Formation energy, minimum direct gap and mean nearest-neighbour distance of crystals of space group Amm2

The table below lists the formation energy, minimum direct gap and mean nearest-neighbour distance of 9 crystals of space group Amm2, calculated with WC in SIESTA 5.4.2. The mean atomic mass is not a result of the calculations. It follows directly from the chemical formula.

```
crystal    formation energy (eV/atom)  mean atomic mass (u)  minimum direct gap (eV)  mean nearest-neighbour distance (Å)
Ta3VO10                       −2.7225                    54                    2.004                               1.8209
NbTlF8                        −2.5835                    45                    1.776                               2.0056
Sr2HfTiO6                     −3.4856                    50                    2.869                               2.0842
HfPbO3                        −2.7006                    87                    2.660                               2.1218
Ba2HfTiO6                     −3.4973                    60                    2.988                               2.1262
KLaZr2O6                      −3.3842                    46                    3.266                               2.1969
Ta3VS10                       −0.6270                    65                    0.335                               2.2356
BaSrZr2O6                     −3.5078                    50                    3.425                               2.2367
Ta3VSe10                      −0.2617                    99                    0.252                               2.3623
```

At the top of the range for minimum direct gap is BaSrZr2O6, with 3.425 eV. At the bottom is Ta3VSe10, with 0.252 eV. The formation energy and the minimum direct gap broadly move in opposite directions. A crystal with a higher formation energy will usually have a smaller minimum direct gap, though not always. The trend does not hold everywhere. Compare HfPbO3 and Ta3VO10, with a formation energy of −2.7006 eV/atom and −2.7225 eV/atom respectively. Although HfPbO3 has the higher formation energy, its minimum direct gap of 2.660 eV is larger than the 2.004 eV found for Ta3VO10. The series Ta3VO10 2.004 eV, Ta3VS10 0.335 eV, Ta3VSe10 0.252 eV differs in one element only, taken successively down its group. Along it, the minimum direct gap falls each time. The mean minimum direct gap is 2.869 eV among the 6 crystals that contain oxygen and 0.788 eV among the remainder.